## Calculated density of states near the Fermi level and substitution energy for zinc-doped crystals

Each row of the table is one of 6 zinc-doped crystals. The columns hold density of states near the Fermi level and substitution energy. These were obtained from calculations with PBEsol in VASP.

| crystal | crystal structure | defect | DOS within 0.4 eV of the Fermi level (states/eV per atom) | substitution energy (eV) |
|---|---|---|---|---|
| Al2In2PN3 | Pmm2 | Zn-doped, cell of 32 atoms | 0.1 | 1.264 |
| Ta2Ni | I4/mcm | Zn-doped, cell of 24 atoms | 0.9 | 1.008 |
| La3Al11 | Immm | Zn-doped, cell of 28 atoms | 0.3 | 0.121 |
| ScAl | R-3m | Zn-doped, +4.5% biaxial strain in the (111) plane, cell of 32 atoms | 0.6 | 0.102 |
| BaAl4 | I4/mmm | Zn-doped, cell of 25 atoms | 0.3 | -0.167 |
| NbAl6W | Cmmm | Zn-doped, cell of 32 atoms | 0.3 | -0.202 |

The density of states near the Fermi level ranges from 0.1 states/eV per atom for Zn-doped Al2In2PN3 to 0.9 states/eV per atom for Zn-doped Ta2Ni. No clear tendency links the substitution energy to the density of states near the Fermi level in these data.